## Elastic constant C13, elastic constant C11 and density of crystals of three elements

Below are 12 crystals of three elements with their elastic constant C13, elastic constant C11 and density. All values were calculated with MACE-MPA-0 using MACE.

| crystal | C13 (GPa) | C11 (GPa) | density (g/cm³) |
|---|---|---|---|
| TiTaW2 (P4/mmm) | 152 | 286 | 14.9 |
| NbW3C4 (P4/mmm) | 183 | 561 | 13.3 |
| ReMoB2 (I4_1md) | 323 | 609 | 12.4 |
| In4Co3Au (P3m1) | 72 | 56 | 9.4 |
| HgPbTe2 (R-3m) | 32 | 44 | 8.6 |
| InAuSb2 (P-4m2) | 40 | 64 | 7.0 |
| Cr3SnP (P-42_1m) | 53 | 102 | 6.6 |
| EuZnTe2 (R-3m) | 31 | 41 | 6.6 |
| Ga2In5Sb7 (R3m) | 24 | 74 | 5.4 |
| CaMn2Ga2 (I4/mmm) | 59 | 68 | 5.2 |
| CaNiO2 (R-3m) | 71 | 270 | 4.7 |
| Na4MgAu (I422) | 10 | 20 | 3.0 |

The highest elastic constant C13 in the table belongs to ReMoB2 (323 GPa), the lowest to Na4MgAu (10 GPa). On the whole, sorting by elastic constant C11 also sorts by elastic constant C13, with some departures. The tendency fails for Cr3SnP and In4Co3Au. Although Cr3SnP has the higher elastic constant C11 (102 GPa against 56 GPa), its elastic constant C13 is lower (53 GPa against 72 GPa).